# The Young's modulus and product of resistivity and mean free path of crystals that contain lutetium

The table below lists the Young's modulus and product of resistivity and mean free path of 9 crystals that contain lutetium, all calculated with PBEsol in VASP 6.6.1.

| crystal | structure | Young's modulus (GPa) | resistivity × mean free path (×10⁻¹⁶ Ω m²) |
|---|---|---|---|
| LuBi | rock salt | 88.56 | 48.01 |
| LuAu2 | I4/mmm | 131.85 | 15.28 |
| LuHgSn | half-Heusler | 6.35 | 12.33 |
| LuPd3 | Cu3Au type | 177.00 | 12.05 |
| LuHg | CsCl type | 88.00 | 11.91 |
| LuZrN2 | R-3m | 408.37 | 10.99 |
| LuPt3 | Cu3Au type | 249.63 | 10.36 |
| LuNi2B2C | I4/mmm | 212.25 | 9.69 |
| LuNi2Si2 | I4/mmm | 188.79 | 9.36 |

For Young's modulus, LuZrN2 sits at the upper end of the table with 408.37 GPa and LuHgSn at the lower end with 6.35 GPa. On the whole, crystals with a higher Young's modulus have a smaller product of resistivity and mean free path, though the rule is not strict. One pair that breaks the pattern is LuZrN2 and LuNi2Si2. Although LuZrN2 has a higher Young's modulus (408.37 GPa, compared with 188.79 GPa for LuNi2Si2), its product of resistivity and mean free path is larger (10.99 ×10⁻¹⁶ Ω m², compared with 9.36 ×10⁻¹⁶ Ω m²). LuBi (88.56 GPa) and LuHg (88.00 GPa) are a near match in Young's modulus. In product of resistivity and mean free path, however, they stand well apart, at 48.01 ×10⁻¹⁶ Ω m² and 11.91 ×10⁻¹⁶ Ω m².